Calculations with PET-MAD-S 1.6 in UPET give the elastic constant C33 and mean nearest-neighbour distance of 13 crystals of space group P3m1, collected in the table below.

```
crystal,C33 (GPa),mean nearest-neighbour distance (Å)
Mg6TeSe2S3,75.3,2.509
Mg2Zn3HgTe6,75.7,2.696
Cd6Te2SeS3,77.8,2.609
Cu2AgSb,96.5,2.590
MgZn2Cd3S6,115.2,2.422
VGe2B,160.4,2.198
Ti4Ge2SnC3,210.2,2.134
Ti2GeSnC2,212.0,2.120
Y5GaN6,263.7,2.247
Sn5PbC6,267.1,2.193
SiSn2C5,376.9,1.764
Nb2Mo2P3C,446.3,2.394
Hf2TaNbN4,548.1,2.214
```

Mg2Zn3HgTe6 tops the list for mean nearest-neighbour distance with 2.696 Å, while SiSn2C5 comes last with 1.764 Å. Where the mean nearest-neighbour distance is larger, the elastic constant C33 is mostly lower.

Not every pair fits. With a mean nearest-neighbour distance of 2.394 Å, Nb2Mo2P3C is ahead of Ti4Ge2SnC3 at 2.134 Å, but its elastic constant C33 of 446.3 GPa is higher than the 210.2 GPa of Ti4Ge2SnC3. A further case is Hf2TaNbN4 set beside Ti2GeSnC2. Here the larger mean nearest-neighbour distance belongs to Hf2TaNbN4, 2.214 Å against 2.120 Å, yet Hf2TaNbN4 comes out with an elastic constant C33 of 548.1 GPa, which is higher than the 212.0 GPa of Ti2GeSnC2.